Here are 12 silicon vacancies, each with its maximum shift of a host atom and outward shift of the neighbours as calculated by r2SCAN. The calculations were run in GPAW.

| crystal | crystal structure | defect | max. shift of a host atom (Å) | mean outward shift of neighbours (Å) |
|---|---|---|---|---|
| Si13Ge3 | R3m | Si vacancy (site 3 of 5), cell of 31 atoms | 0.85 | 0.204 |
| SiO2 | P2_13 | Si vacancy (site 1 of 2), cell of 23 atoms | 0.52 | 0.165 |
| Li2Ga2SiGe | P-4m2 | Si vacancy, cell of 23 atoms | 2.12 | 0.122 |
| WMo3Si4Ge4 | P4mm | Si vacancy (next to 4 Ge, 5 Mo and 1 Si), cell of 23 atoms | 0.15 | -0.014 |
| Si3Ge5 | R3m | Si vacancy (site 3 of 3), cell of 31 atoms | 0.44 | -0.057 |
| SiP2 | Pa-3 | Si vacancy, cell of 23 atoms | 0.07 | -0.058 |
| Si11Ge | Pmm2 | Si vacancy (site 6 of 7), cell of 23 atoms | 0.22 | -0.098 |
| Si5Ge3 | Cmm2 | Si vacancy (site 3 of 3), cell of 31 atoms | 0.41 | -0.240 |
| Si5Ge7 | R3 | Si vacancy (site 3 of 5), cell of 23 atoms | 0.28 | -0.245 |
| Si10Ge12SnPb | P1 | Si vacancy (site 6 of 10), cell of 23 atoms | 0.53 | -0.283 |
| Si2GeSn | P3m1 | Si vacancy (next to 1 Ge and 3 Sn), cell of 35 atoms | 0.35 | -0.301 |
| SiGeSn | P3m1 | Si vacancy (next to 3 Si and 1 Sn), cell of 23 atoms | 2.00 | -0.477 |

The maximum shift of a host atom does not appear to follow the outward shift of the neighbours in any clear way for this set of crystals. The maximum shift of a host atom ranges from 0.07 Å for the Si vacancy in SiP2 up to 2.12 Å for the Si vacancy in Li2Ga2SiGe.